## Table of distance to the site's neighbours and change in volume per atom for point defects in crystals that contain aluminium

The table lists the distance to the site's neighbours and change in volume per atom of 19 point defects in crystals that contain aluminium. All values were calculated with PBEsol in the unnamed plane-wave code.

```
crystal     crystal structure                      defect  mean distance to neighbours (Å)  change in volume (%)
AlGaSbAs                 Pmm2   C-doped, cell of 32 atoms                            2.021                 -4.03
AlIn2Sb2As               P3m1                    12.5% Si                            2.616                 -1.50
NbAlCo2               Heusler  Fe-doped, cell of 32 atoms                            2.546                 -0.11
Al6Ge5                   R-3c  As-doped, cell of 66 atoms                            2.644                  0.00
NbAl2Ni                 I-4m2                      20% Ta                            2.720                  0.01
Al4CuPt3                   R3  Li-doped, cell of 32 atoms                            2.637                  0.30
Al2Cu3Pt5                C2/m  Au-doped, cell of 30 atoms                            2.717                  0.60
ZrCr3Al2C2               P3m1   V-doped, cell of 32 atoms                            1.982                  0.70
AlGa3O6                    R3                    4.76% Ge                            1.956                  0.79
AlGa2N3                  Imm2  Ti-doped, cell of 30 atoms                            1.968                  0.81
TiAlRu2                P4/mmm                    6.25% Ag                            2.694                  0.83
Al4As3P                  Amm2  Te-doped, cell of 64 atoms                            2.694                  0.86
Al3Ru4Mo               I4/mmm  Ag-doped, cell of 32 atoms                            2.683                  0.92
Al2Ga2As3P              P-4m2  Se-doped, cell of 32 atoms                            2.543                  1.02
Al2Cu                    Cmcm  Hg-doped, cell of 36 atoms                            2.799                  1.06
LiZrAlPd                F-43m   Y-doped, cell of 32 atoms                            2.793                  1.57
AlAgS2                   P3m1  Cd-doped, cell of 36 atoms                            2.614                  1.83
MgAl2O4                spinel                    3.12% Se                            2.367                  2.67
AlGa4InP6                  R3  Pb-doped, cell of 24 atoms                            2.658                  3.61
```

The table shows no clear relation between the change in volume per atom and the distance to the site's neighbours.